For 13 ruthenium-doped crystals, the following table gives the distance to the site's neighbours and change in volume per atom. These values come from calculations with HSE06, carried out in the unnamed plane-wave code.

| crystal | crystal structure | defect | mean distance to neighbours (Å) | change in volume (%) |
|---|---|---|---|---|
| GeTe | R3m | Ru-doped, cell of 32 atoms | 2.76 | -2.6 |
| AuSn | NiAs type | Ru-doped, cell of 32 atoms | 2.73 | -2.0 |
| PbSe | rock salt | Ru-doped, cell of 54 atoms | 2.63 | -1.8 |
| Ag | fcc | Ru-doped, cell of 27 atoms | 2.88 | -1.2 |
| Ta2O5 | Cmmm | Ru-doped, cell of 28 atoms | 1.93 | -1.1 |
| InN | wurtzite | Ru-doped, cell of 48 atoms | 1.96 | -0.4 |
| WSi2 | I4/mmm | Ru-doped, cell of 48 atoms | 2.61 | -0.3 |
| BaSi2 | Pnma | Ru-doped, cell of 24 atoms | 2.44 | -0.2 |
| NbN | WC type | Ru-doped, cell of 36 atoms | 2.31 | -0.2 |
| IrGe4 | P3_121 | Ru-doped, cell of 30 atoms | 2.52 | 0.0 |
| CuRh2Si | Heusler | Ru-doped, cell of 32 atoms | 2.51 | 0.0 |
| ZrO2 | P4_2/nmc | Ru-doped, cell of 48 atoms | 1.95 | 1.4 |
| HfSiO4 | I4_1/amd | Ru-doped, cell of 48 atoms | 1.84 | 1.9 |

Ru-doped Ag stands out with a distance to the site's neighbours of 2.88 Å, the largest in the table, while the distance to the site's neighbours of Ru-doped HfSiO4, at 1.84 Å, is the smallest. The table suggests that the change in volume per atom runs against the distance to the site's neighbours, so that a larger distance to the site's neighbours generally goes along with a smaller change in volume per atom. A counterexample is provided by Ru-doped IrGe4, whose distance to the site's neighbours of 2.52 Å is larger than the 1.93 Å of Ru-doped Ta2O5, while its change in volume per atom (0.0 %) is nevertheless larger than the -1.1 % of Ru-doped Ta2O5. A mean distance to the site's neighbours of 1.91 Å is found for the 3 crystals that contain oxygen, against 2.54 Å for all the rest. A close similarity in distance to the site's neighbours does not guarantee one in change in volume per atom. Ru-doped Ta2O5 (1.93 Å) and Ru-doped ZrO2 (1.95 Å) are a case in point, with a change in volume per atom of -1.1 % and 1.4 %.